Calculated density and band gap of crystals that contain lead

For 6 crystals that contain lead we calculated the density and band gap with PBE, using VASP. The results are collected in the table below.

| crystal | structure | density (g/cm³) | band gap (eV) |
|---|---|---|---|
| Pb3F2 | R-3m | 7.87 | 0.0 |
| Pb3TeSe2 | I4/mmm | 7.85 | 0.4 |
| PbTe2 | R-3m | 7.52 | 0.0 |
| Sn2PbO3 | P2_1/m | 6.83 | 1.6 |
| PbO2 | I-42d | 5.54 | 0.9 |
| K4CuPb | P6/mmm | 3.07 | 0.0 |

The data show no consistent trend linking the density to the band gap.